The table below lists 10 crystals that contain gallium together with their volume per atom and formation energy, all of which were calculated with LAK in VASP.

```
crystal            volume per atom (Å³)  formation energy (eV/atom)
Li3Al2GaO6 (P31m)                10.271                     −2.5322
YScGaN3 (P3m1)                   12.066                     −1.2923
Al2GaN3 (P3m1)                   10.910                     −1.2793
ScAl2Ga3N6 (P31m)                11.753                     −1.1744
YGaN2 (P-4m2)                    15.064                     −0.9779
Ga3AlN4 (Cm)                     11.450                     −0.9198
YGaN2 (R-3m)                     12.260                     −0.9055
Ga2CdSe4 (I-4)                   27.426                     −0.7800
GaIn3N4 (P3m1)                   15.068                     −0.2617
V3Ga (Cmmm)                      14.177                     −0.1379
```

V3Ga stands out with a formation energy of −0.1379 eV/atom, the highest in the table, while the formation energy of Li3Al2GaO6, at −2.5322 eV/atom, is the lowest. The table suggests that the volume per atom follows the formation energy in the same direction, so that a higher formation energy generally goes along with a larger volume per atom. A counterexample is provided by Ga3AlN4, whose formation energy of −0.9198 eV/atom is higher than the −1.2923 eV/atom of YScGaN3, while its volume per atom (11.450 Å³) is nevertheless smaller than the 12.066 Å³ of YScGaN3. The 4 crystals that contain aluminium have a mean formation energy of −1.4764 eV/atom, compared with −0.7259 eV/atom for the remaining ones.